Point defects in crystals that contain selenium: distance to the site's neighbours and change in volume per atom

For 17 point defects in crystals that contain selenium, we calculated the distance to the site's neighbours and change in volume per atom. The calculations used rev-vdW-DF2 and were carried out in VASP.

```
crystal       crystal structure                      defect  mean distance to neighbours (Å)  change in volume (%)
VMo3SeS7                   P3m1                    11.1% Cr                            2.329                 -0.88
BiSbTe2Se                    Pm                    12.5% As                            3.011                 -3.64
CrMoSe2S2                  P3m1                       25% P                            2.405                 -2.57
Mo2SeS3                   P-6m2  Cl-doped, cell of 36 atoms                            2.480                 -0.83
Pt2TeSe3                   P3m1                     8.33% I                            2.742                  2.33
Hf2PtSn2Se10               P3m1                    3.33% Cl                            2.807                  0.27
Ta3MoSe8                     Cm                     12.5% P                            2.455                 -1.00
WMoTe3Se                  P-3m1  Cl-doped, cell of 36 atoms                            2.498                 -1.08
Ga2SeS                    P-6m2                       25% P                            2.292                  0.05
Ga2TeSe                   P-6m2  Cl-doped, cell of 32 atoms                            2.591                 -0.50
WSe2                   P6_3/mmc                      25% Pt                            2.555                  1.56
Hf3Te3Se2S                 P3m1                    16.7% Cl                            2.665                 -2.38
Ga8Se5S3                   P3m1                    4.17% Si                            2.394                 -0.61
HfSe2                 CdI2 type                      25% Ga                            2.646                 -2.36
Ga4Se3S                    P3m1                      25% Si                            2.415                 -0.04
Mo4Te3Se4S                 P3m1  Sc-doped, cell of 36 atoms                            2.738                  1.21
Mo4TeSe3S4                   Pm                    12.5% Nb                            2.481                  0.20
```

The distance to the site's neighbours and the change in volume per atom do not follow each other in any obvious way. BiSbTe2Se with 12.5% As has the largest distance to the site's neighbours in the table. The smallest belongs to Ga2SeS with 25% P. A similar distance to the site's neighbours does not guarantee a similar change in volume per atom. CrMoSe2S2 with 25% P and Ga4Se3S with 25% Si show this, with distance to the site's neighbours values of 2.405 Å and 2.415 Å but change in volume per atom values of -2.57 % and -0.04 %. Crystals that contain tellurium number 7 here. They have a mean distance to the site's neighbours of 2.675 Å, while the others have one of 2.478 Å.